## Results for films that contain manganese: density of states near the Fermi level, net spin moment per atom and work function

The table below lists density of states near the Fermi level, net spin moment per atom and work function for 6 films that contain manganese, all calculated with PBEsol in SIESTA. The structures used here had already been relaxed with LDA.

```
crystal       crystal structure                    film  DOS within 0.2 eV of the Fermi level (states/eV per atom)  net moment per atom (μB)  work function (eV)
Mn2SO3(100)                   –   9 Å, S at the surface                                                        0.3                       1.0                5.82
Mn2SeO3(100)                  –  9 Å, Se at the surface                                                        0.4                       1.0                5.31
MnRhP4(110)                P2/m                   9.7 Å                                                        0.5                       0.1                5.00
MnBi(11-20)           NiAs type                   6.2 Å                                                        0.5                       1.8                4.02
TaMnGe4(100)               C2/m                  12.2 Å                                                        0.5                       0.2                4.53
MnS(110)              rock salt                   6.8 Å                                                        0.7                       1.8                4.01
```

At one end of the work function range we find Mn2SO3(100) with 5.82 eV, and at the other end MnS(110) with 4.01 eV. On the whole, a crystal with a higher density of states near the Fermi level usually has a smaller work function.